Crystals of space group I4/mmm, calculated mean nearest-neighbour distance and density

The mean nearest-neighbour distance and density of 12 crystals of space group I4/mmm in this table come from PBE+D3(BJ) calculations in the unnamed plane-wave code. Mean atomic masses come from the formulas, not from the calculations.

```
crystal        mean nearest-neighbour distance (Å)  mean atomic mass (u)  density (g/cm³)
TiF4                                        1.8541                 24.77             3.18
GeF4                                        1.7945                 29.72             3.72
CaSe2                                       2.6465                 66.01             4.35
SnF4                                        1.9687                 38.94             4.63
SrSe2                                       2.6894                 81.85             4.78
MgSe2                                       2.6393                 60.75             4.83
Sr3Fe2Br2O5                                 2.3032                 51.20             5.19
Sr2CaFe2Sb2O8                               2.1070                 46.57             5.60
Sr2MgFe2Sb2O8                               2.0938                 45.52             5.65
PbF4                                        2.0652                 56.64             6.03
AlPd5I2                                     2.6989                101.61             8.65
CdBi2                                       3.3117                176.79            10.53
```

- Mean nearest-neighbour distance ranges from 1.7945 Å for GeF4 to 3.3117 Å for CdBi2.
- Crystals with a larger mean nearest-neighbour distance mostly have a higher mean atomic mass as well.
- Sr2CaFe2Sb2O8 does not fit this trend. Its mean nearest-neighbour distance is larger than that of PbF4 (2.1070 Å against 2.0652 Å), yet its mean atomic mass is lower (46.57 u against 56.64 u).

These calculations do not show whether all of these crystals can be made. Some exist only on paper.